## Table of formation energy, maximum atomic spin moment and mean nearest-neighbour distance for crystals that contain cobalt

The table lists the formation energy, maximum atomic spin moment and mean nearest-neighbour distance of 9 crystals that contain cobalt. All values were calculated with RPBE in VASP 6.6.1.

<table>
<tr><th>crystal</th><th>structure</th><th>formation energy (eV/atom)</th><th>max. spin moment of an atom (μB)</th><th>mean nearest-neighbour distance (Å)</th></tr>
<tr><td>AlCo</td><td>P4/nmm</td><td>−0.2498</td><td>1.178</td><td>2.4481</td></tr>
<tr><td>AlCo</td><td>R-3m</td><td>−0.2341</td><td>0.808</td><td>2.5149</td></tr>
<tr><td>Co3Cu</td><td>Cu3Au type</td><td>0.1197</td><td>1.756</td><td>2.5364</td></tr>
<tr><td>CoCu3</td><td>Cu3Au type</td><td>0.1779</td><td>1.518</td><td>2.5845</td></tr>
<tr><td>CoRe2Si</td><td>F-43m</td><td>0.0687</td><td>1.491</td><td>2.6029</td></tr>
<tr><td>Fe2Co3Pd3</td><td>P-4m2</td><td>−0.0194</td><td>3.109</td><td>2.6075</td></tr>
<tr><td>Ti2CoSi</td><td>F-43m</td><td>−0.3411</td><td>1.410</td><td>2.6275</td></tr>
<tr><td>Fe2Co3Pt3</td><td>P-4m2</td><td>−0.1563</td><td>3.059</td><td>2.6286</td></tr>
<tr><td>CoW2Si</td><td>F-43m</td><td>0.1346</td><td>0.889</td><td>2.6401</td></tr>
</table>

Of all the crystals, Fe2Co3Pd3 has the largest maximum atomic spin moment (3.109 μB). AlCo (R-3m) has the smallest maximum atomic spin moment (0.808 μB). We see no clear link between the formation energy and the maximum atomic spin moment here.